Table of density of states near the Fermi level and volume per atom for crystals that contain tungsten

Below are r2SCAN values of density of states near the Fermi level and volume per atom for 11 crystals that contain tungsten, all calculated with the unnamed code.

```
crystal	structure	DOS within 0.2 eV of the Fermi level (states/eV per atom)	volume per atom (Å³)
Ti2AlW	P4_2/mmc	1.377	15.9
Ta4W	I4/m	0.998	17.6
V4W3	I4/mmm	0.991	14.3
CrAlWC	P6_3mc	0.649	12.1
TiW7	P-4m2	0.639	16.1
Ti2VWSi4	Pmm2	0.521	14.3
HfVWC3	P3m1	0.396	10.5
ZrHf2WN4	P3m1	0.309	11.3
NbWSi2Ge2	Amm2	0.252	14.8
KWO3	cubic perovskite	0.202	12.1
WMo2C3	P-6m2	0.181	10.4
```

- Across the table, a larger volume per atom and a higher density of states near the Fermi level generally occur together.
- The trend does not hold for NbWSi2Ge2 and CrAlWC, among others: NbWSi2Ge2 has the larger volume per atom of the two (14.8 Å³ against 12.1 Å³) but a lower density of states near the Fermi level (0.252 states/eV per atom against 0.649 states/eV per atom).
- The highest density of states near the Fermi level in the table belongs to Ti2AlW (1.377 states/eV per atom), the lowest density of states near the Fermi level to WMo2C3 (0.181 states/eV per atom).
- Grouping the crystals by whether they contain titanium gives a mean density of states near the Fermi level of 0.846 states/eV per atom for the 3 that do and 0.497 states/eV per atom for the others.

Such calculations leave open whether all of these crystals can be made. Several are so far only on paper.